Crystals that contain hydrogen: density and volume per atom

We calculate the density and volume per atom of 7 crystals that contain hydrogen. We use PBE and run the calculations in VASP 6.6.1. The table below shows the results. No calculation gives the mean atomic mass. We take it from the formula.

\begin{tabular}{lrrr}
\hline
crystal & density (g/cm³) & volume per atom (Å³) & mean atomic mass (u) \\
\hline
TaH (zinc blende) & 13.99 & 10.80 & 90.98 \\
Hf4H3 (P3m1) & 12.20 & 13.94 & 102.43 \\
SmBiH3 (P4/mmm) & 7.42 & 16.23 & 72.47 \\
CaOs2H (P4/mmm) & 10.61 & 16.49 & 105.39 \\
PbBiH3 (P6mm) & 7.73 & 18.01 & 83.84 \\
SnH (P-3m1) & 3.60 & 27.65 & 59.86 \\
Tl3HBr2 (P6/mmm) & 4.93 & 43.44 & 128.99 \\
\hline
\end{tabular}

As a rule, a larger volume per atom comes with a lower density. The rule is a tendency, not a law. SmBiH3 has a volume per atom of 16.23 Å³ and a density of 7.42 g/cm³. CaOs2H has a larger volume per atom, 16.49 Å³. Its density, 10.61 g/cm³, is nonetheless higher. This pair goes against the trend.

The atoms of CaOs2H are heavier on average than those of SmBiH3, at 105.39 u against 72.47 u. This explains the higher density of CaOs2H, even though its volume per atom is larger. The volume per atom ranges from 10.80 Å³ for TaH to 43.44 Å³ for Tl3HBr2.